Films with (110) faces: surface energy and mean nearest-neighbour distance

The surface energy and mean nearest-neighbour distance shown here were obtained from EAM calculations in LAMMPS for 10 films with (110) faces.

| crystal | crystal structure | film | surface energy (J/m²) | mean nearest-neighbour distance (Å) |
|---|---|---|---|---|
| Fe4CoPt5(110) | P4/mmm | 3.8 Å | 2.7 | 2.55 |
| Al5NiAg2(110) | Pmm2 | 7.0 Å | 1.0 | 2.73 |
| NiAu2Pd(110) | P4/mmm | 6.2 Å | 1.3 | 2.63 |
| FeNi2(110) | Pmmm | 8.1 Å | 1.7 | 2.44 |
| Fe2PdPt(110) | Pmmm | 6.5 Å | 2.0 | 2.54 |
| ZrNi(110) | Cmcm | 9.3 Å | 2.4 | 2.59 |
| Fe2CoAu(110) | Pmmm | 4.3 Å | 1.4 | 2.51 |
| Ni(110) | fcc | 11.0 Å | 1.7 | 2.47 |
| Fe2CoPt(110) | Pmmm | 4.2 Å | 2.2 | 2.52 |
| CoNi2Cu(110) | P4mm | 5.3 Å | 1.8 | 2.48 |

The mean nearest-neighbour distance ranged from 2.44 Å for FeNi2(110) to 2.73 Å for Al5NiAg2(110). The mean nearest-neighbour distance and the surface energy did not appear to be related in any clear way. For Fe2CoAu(110) and Fe2CoPt(110), the mean nearest-neighbour distance was nearly equal, 2.51 Å against 2.52 Å, yet the surface energy differed clearly, 1.4 J/m² against 2.2 J/m².